This memo covers 18 crystals of four elements. Their effective hole mass and elastic constant C44 come from PBE calculations run in the unnamed plane-wave code and are given in the table that follows.

| crystal | structure | hole mass (mₑ) | C44 (GPa) |
|---|---|---|---|
| BeCd2Se2S | I-4m2 | 0.3 | 29.30 |
| MgSnPb4Te6 | P-3m1 | 0.1 | 31.67 |
| Zn3Be2Te3Se2 | R3m | 0.3 | 24.66 |
| Lu2ScAlO6 | P-6m2 | 1.5 | 97.54 |
| ScAl3In2N6 | P3m1 | 0.5 | 52.90 |
| NaLiTa2O6 | R32 | 2.4 | 80.33 |
| Na2TaAsO6 | R-3 | 2.2 | 77.60 |
| Li4CuAgSb2 | R3m | 0.1 | 23.11 |
| Si2Ge3SnN8 | R-3m | 0.7 | 154.55 |
| ZnBe3Te3S | R3m | 0.3 | 33.79 |
| ScAl3Ga2N6 | P3m1 | 0.7 | 66.52 |
| LaYAl2O6 | P-3m1 | 1.8 | 112.75 |
| Al3GaIn2N6 | P3m1 | 0.7 | 69.21 |
| Al4SbAsP2 | R3m | 0.3 | 34.09 |
| Cs2RbGe3I9 | P-3m1 | 0.1 | 12.87 |
| GeSnTeSe | R3m | 0.2 | 23.61 |
| Ca3BAsO3 | P6_3/mmc | 0.7 | 33.90 |
| ScAl2GaO6 | R3 | 1.7 | 93.00 |

Of the crystals listed, Si2Ge3SnN8 has the highest elastic constant C44 (154.55 GPa) and Cs2RbGe3I9 has the lowest elastic constant C44 (12.87 GPa). In most rows, a larger effective hole mass is paired with a higher elastic constant C44. Treat this as a tendency, not a rule.

A counterexample: Na2TaAsO6 (effective hole mass 2.2 mₑ, elastic constant C44 77.60 GPa) and Si2Ge3SnN8 (effective hole mass 0.7 mₑ, elastic constant C44 154.55 GPa). The effective hole mass of Na2TaAsO6 is larger, yet its elastic constant C44 is lower. The 3 crystals that contain selenium have a mean elastic constant C44 of 25.86 GPa. The others average 64.92 GPa. These results do not establish that each crystal can be made. Some of them exist only as calculated structures.